Data: mean nearest-neighbour distance, Fermi velocity and density of states near the Fermi level of 10 crystals that contain silver, each value calculated in CP2K with optB88-vdW.

| crystal | mean nearest-neighbour distance (Å) | mean Fermi velocity (×10⁵ m/s) | DOS within 0.2 eV of the Fermi level (states/eV per atom) |
|---|---|---|---|
| Mg2AgAu (Heusler) | 2.8741 | 13.4 | 0.259 |
| MgAg (CsCl type) | 2.9008 | 13.6 | 0.278 |
| Ag3Sb (Pmm2) | 2.9778 | 9.0 | 0.309 |
| Li2AlAg (F-43m) | 2.7435 | 10.0 | 0.327 |
| MgGaAgPt (F-43m) | 2.7974 | 9.7 | 0.335 |
| AlCuAgPt (Pmmm) | 2.6719 | 7.2 | 0.373 |
| InAgNF (P3m1) | 2.2136 | 3.5 | 0.494 |
| AlAgNF (P3m1) | 1.9651 | 3.0 | 0.499 |
| AgF (rock salt) | 2.4876 | 1.6 | 0.614 |
| AgPt2 (I4/mmm) | 2.7966 | 3.2 | 1.238 |

The largest mean nearest-neighbour distance belongs to Ag3Sb (2.9778 Å), the smallest mean nearest-neighbour distance to AlAgNF (1.9651 Å). The mean nearest-neighbour distance and the Fermi velocity tend to rise together.

Ag3Sb and Mg2AgAu run against this tendency. Ag3Sb has the larger mean nearest-neighbour distance, 2.9778 Å against 2.8741 Å, but its Fermi velocity, 9.0 ×10⁵ m/s, is lower than the 13.4 ×10⁵ m/s of Mg2AgAu. Another counterexample: the mean nearest-neighbour distance is larger for AgPt2 (2.7966 Å) than for AlCuAgPt (2.6719 Å), whereas the Fermi velocity is lower for AgPt2 (3.2 ×10⁵ m/s) than for AlCuAgPt (7.2 ×10⁵ m/s). For MgGaAgPt, the mean nearest-neighbour distance is 2.7974 Å and the Fermi velocity is 9.7 ×10⁵ m/s. For AgPt2, these are 2.7966 Å and 3.2 ×10⁵ m/s. The mean nearest-neighbour distance is nearly the same, the Fermi velocity clearly is not.